### Mean nearest-neighbour distance and maximum zone-centre phonon frequency without LO shift across crystals that contain nitrogen

The table lists the mean nearest-neighbour distance and maximum zone-centre phonon frequency without LO shift of 16 crystals that contain nitrogen, calculated with r2SCAN in the unnamed code.

```
crystal    structure  mean nearest-neighbour distance (Å)  max. phonon at Γ, no LO shift (cm⁻¹)
Sc3NbN4        Pm-3m                               2.2262                                544.05
Si3N4         P6_3/m                               1.7316                               1068.60
Zr2TaC2N       P-3m1                               2.2801                                635.73
In3AsPN         P3m1                               2.3841                                497.80
AlN              R3m                               1.8900                                872.94
Hf2NbCN2       P-3m1                               2.2586                                647.96
In6As5N         P31m                               2.4415                                483.01
YGaN2           R-3m                               2.2560                                604.60
YScN2           Pmmn                               2.3003                                590.06
Mg2ZnC3N6       C2/m                               1.4650                               2119.97
Al2In3N5         R3m                               1.9892                                788.11
SiGeN2O           Cm                               1.6961                               1007.54
YSc2InN4       I-4m2                               2.2523                                520.78
GaInSbN          R3m                               2.1852                                551.99
ZrHfTi2N4       P4mm                               2.1109                                632.16
TaN          WC type                               2.2257                                548.11
```

In6As5N tops the table in mean nearest-neighbour distance with 2.4415 Å. Mg2ZnC3N6 sits at the bottom with 1.4650 Å. The maximum zone-centre phonon frequency without LO shift and the mean nearest-neighbour distance mostly move in opposite directions across the table. One exception is Zr2TaC2N compared with TaN. Its maximum zone-centre phonon frequency without LO shift is higher (635.73 cm⁻¹ against 548.11 cm⁻¹), while its mean nearest-neighbour distance is larger (2.2801 Å against 2.2257 Å).